Computed density, formation energy and mean nearest-neighbour distance for crystals of three elements

The table covers 9 crystals of three elements. Each row gives the density, formation energy and mean nearest-neighbour distance as calculated with PBEsol in SIESTA 5.4.2.

```
crystal            density (g/cm³)  formation energy (eV/atom)  mean nearest-neighbour distance (Å)
Hg5Te3S2 (I4/mmm)              9.8                       -0.15                                 2.80
TiCuSb (P6_3/mmc)              7.8                       -0.17                                 2.68
Ge4Se3S5 (Cm)                  4.6                       -0.25                                 2.47
Sn7Se5S2 (R-3m)                5.8                       -0.50                                 2.96
CaCo2S4 (spinel)               3.8                       -0.86                                 2.32
Al2RhRu (Pm)                   8.1                       -0.89                                 2.57
Mg2CdO3 (R3)                   4.3                       -2.24                                 2.01
Y4SiO8 (C2/m)                  4.8                       -3.37                                 2.03
ZrTiO4 (Pc)                    5.2                       -3.43                                 1.91
```

The extremes of the mean nearest-neighbour distance are Sn7Se5S2 at 2.96 Å and ZrTiO4 at 1.91 Å. There is a tendency for the mean nearest-neighbour distance to be larger where the formation energy is higher. TiCuSb and Sn7Se5S2 go against this: the formation energy of TiCuSb is higher (-0.17 eV/atom against -0.50 eV/atom), yet its mean nearest-neighbour distance is smaller (2.68 Å against 2.96 Å).